### Crystals of space group R32: calculated mean nearest-neighbour distance, density, maximum zone-centre phonon frequency without LO shift and minimum optical phonon frequency

The following table gathers calculated values of the mean nearest-neighbour distance, density, maximum zone-centre phonon frequency without LO shift and minimum optical phonon frequency for 13 crystals of space group R32. All of them come from MACE-MPA-0 calculations carried out in MACE.

```
crystal    mean nearest-neighbour distance (Å)  density (g/cm³)  max. phonon at Γ, no LO shift (cm⁻¹)  min. optical phonon at Γ (cm⁻¹)
Sc5BN6                                  1.8731             3.50                                736.37                            68.66
ScGaO3                                  2.0114             4.92                                628.04                           156.08
YGaO3                                   2.0902             5.50                                600.95                           120.63
BaAl2SnO6                               2.0158             5.80                                721.90                          -209.96
GaCu3O3                                 1.8871             6.12                                654.61                          -181.32
LaScIn2O6                               2.1164             6.15                                608.89                          -232.20
LaYGa2O6                                2.0600             6.53                                671.57                          -111.41
SrAl2PbO6                               2.0158             6.65                                677.56                          -141.02
LaTi2BiO6                               2.1115             7.11                                547.42                           -94.41
RbLiTa2O6                               2.1333             7.15                                891.71                          -202.73
LiAgBi2O6                               2.1081             7.68                                543.78                          -102.74
CeLu2YO6                                2.2000             7.83                                609.81                          -178.24
Ta3Nb3Pb2                               2.7462            13.46                                136.45                            61.65
```

The mean nearest-neighbour distance and the density broadly go together: where the mean nearest-neighbour distance is larger, the density is usually higher as well. Compare YGaO3 with SrAl2PbO6. Although YGaO3 has the larger mean nearest-neighbour distance (2.0902 Å versus 2.0158 Å), its density of 5.50 g/cm³ is lower than that of SrAl2PbO6, which is 6.65 g/cm³. The 3 crystals that contain scandium have a mean density of 4.86 g/cm³, the others one of 7.38 g/cm³. In this set, no crystal exceeds Ta3Nb3Pb2 in density (13.46 g/cm³), and none falls below Sc5BN6 (3.50 g/cm³).

In phonon tables of this kind, a negative frequency should be read as an imaginary one, which tells us that the structure is not stable in this form.